We calculate mean nearest-neighbour distance, formation energy and density for 8 crystals of space group Pmma with PBEsol, using VASP, and list them below.

```
crystal    mean nearest-neighbour distance (Å)  formation energy (eV/atom)  density (g/cm³)
Ni2PtRu3                                 2.574                       0.156            13.39
Sc2AlInN4                                2.116                      -1.212             5.43
ZrAl2Pt                                  2.789                      -0.760             8.60
Sr6GeSnO2                                2.694                      -1.527             4.82
AgAuSn2                                  2.812                      -0.112            10.01
FeRuSi4                                  2.336                      -0.478             5.63
NbWAsC                                   2.248                      -0.086            10.80
AsTe2I                                   2.818                      -0.067             6.10
```

Of all entries, Ni2PtRu3 has the highest formation energy, 0.156 eV/atom, and Sr6GeSnO2 the lowest, -1.527 eV/atom. As a rule, where the formation energy is higher, the density is higher too. Not every pair follows the rule. The formation energy of AsTe2I is higher than that of AgAuSn2, -0.067 eV/atom against -0.112 eV/atom, yet its density, 6.10 g/cm³, is lower than that of AgAuSn2, 10.01 g/cm³.